The table lists the densities of states near the Fermi level of 10 crystals of space group P4/nmm, calculated with LAK in VASP 6.6.1. The crystal structures come from an earlier relaxation with r2SCAN. The formula alone fixes the mean atomic mass, so this column does not depend on the calculations.

```
crystal,DOS within 0.2 eV of the Fermi level (states/eV per atom),mean atomic mass (u)
NbVC,0.388,51.95
NbMoC,0.494,66.96
Mn2Sb,0.619,77.21
LaAlGe,0.534,79.51
TiWN,0.809,81.90
ZrWN,0.878,96.36
TaMoN,0.250,96.97
RuWN,0.683,99.64
SrPd2Sb2,0.433,108.80
LaPd2Sb2,0.334,119.05
```

The lowest density of states near the Fermi level belongs to TaMoN (0.250 states/eV per atom), the highest density of states near the Fermi level to ZrWN (0.878 states/eV per atom). Knowing the density of states near the Fermi level of a crystal in this table tells us little about its mean atomic mass. On average, the density of states near the Fermi level is 0.790 states/eV per atom for the 3 crystals that contain tungsten and 0.436 states/eV per atom for the rest.